### Current results on density of states near the Fermi level and substitution energy for scandium-doped crystals

So far I have finished 18 scandium-doped crystals. The table shows their density of states near the Fermi level and substitution energy, all calculated with PBEsol in GPAW 26.7.0.

| crystal | crystal structure | defect | DOS within 0.4 eV of the Fermi level (states/eV per atom) | substitution energy (eV) |
|---|---|---|---|---|
| HfC | rock salt | Sc-doped, cell of 32 atoms | 0.153 | 1.041 |
| ZrTiC2 | R-3m | Sc-doped, cell of 28 atoms | 0.180 | 0.993 |
| Ta | bcc | Sc-doped, cell of 32 atoms | 1.286 | 0.779 |
| TiSi2 | Fddd | Sc-doped, cell of 36 atoms | 0.383 | 0.773 |
| Ta3Nb2VC3 | P3m1 | Sc-doped, cell of 36 atoms | 0.483 | 0.602 |
| HfNbAlC | P-3m1 | Sc-doped, cell of 32 atoms | 0.360 | 0.461 |
| TaNbC | P3m1 | Sc-doped, cell of 27 atoms | 0.439 | 0.460 |
| Zr2Si | I4/mcm | Sc-doped, cell of 24 atoms | 0.627 | 0.444 |
| ZrTiSi2Ge2 | P2 | Sc-doped, cell of 24 atoms | 0.387 | 0.413 |
| TaCo6Mo | P4/mmm | Sc-doped, cell of 32 atoms | 0.989 | 0.304 |
| ZrGa3 | I4/mmm | Sc-doped, cell of 36 atoms | 0.313 | 0.229 |
| HfB2 | P6/mmm | Sc-doped, cell of 24 atoms | 0.097 | 0.182 |
| HfAl2 | P6_3/mmc | Sc-doped, cell of 36 atoms | 0.372 | −0.028 |
| ZrAg | R-3m | Sc-doped, cell of 32 atoms | 0.928 | −0.042 |
| YZrHCl | R3m | Sc-doped, cell of 28 atoms | 0.874 | −0.137 |
| HfSi2 | Cmcm | Sc-doped, cell of 30 atoms | 0.231 | −0.184 |
| TiNbCo4 | F-43m | Sc-doped, cell of 24 atoms | 1.405 | −0.408 |
| VSiC2 | R3m | Sc-doped, cell of 28 atoms | 0.409 | −0.722 |

I find the highest substitution energy for Sc-doped HfC, at 1.041 eV, and the lowest substitution energy for Sc-doped VSiC2, at −0.722 eV. Knowing the density of states near the Fermi level of a crystal here tells me little about its substitution energy.

All defects I consider are neutral. Their energies refer to atoms exchanged with the pure elements.